Each row of the table belongs to one of 6 crystals of space group P-43m and gives maximum zone-centre phonon frequency without LO shift, lattice parameter a and minimum optical phonon frequency, calculated with r2SCAN+D4 in the unnamed plane-wave code.

```
crystal	max. phonon at Γ, no LO shift (cm⁻¹)	a (Å)	min. optical phonon at Γ (cm⁻¹)
Ga3InAs4	255.4	5.76	65.56
CuBC4N4	2320.0	5.37	78.38
InB3As4	605.5	5.14	81.10
Al3BAs4	526.7	5.45	113.08
Al3BP4	578.3	5.24	166.62
Al3BN4	790.8	4.18	351.96
```

- Crystals with a higher minimum optical phonon frequency mostly have a smaller lattice parameter a, though not without exceptions.
- Compare Al3BAs4 with CuBC4N4: Al3BAs4 has the higher minimum optical phonon frequency, 113.08 cm⁻¹ against 78.38 cm⁻¹, and still its lattice parameter a (5.45 Å) is larger than that of CuBC4N4 (5.37 Å).
- Looking at the lattice parameter a alone, the range runs from 4.18 Å for Al3BN4 to 5.76 Å for Ga3InAs4.
- The 3 crystals that contain arsenic have a mean lattice parameter a of 5.45 Å, the others one of 4.93 Å.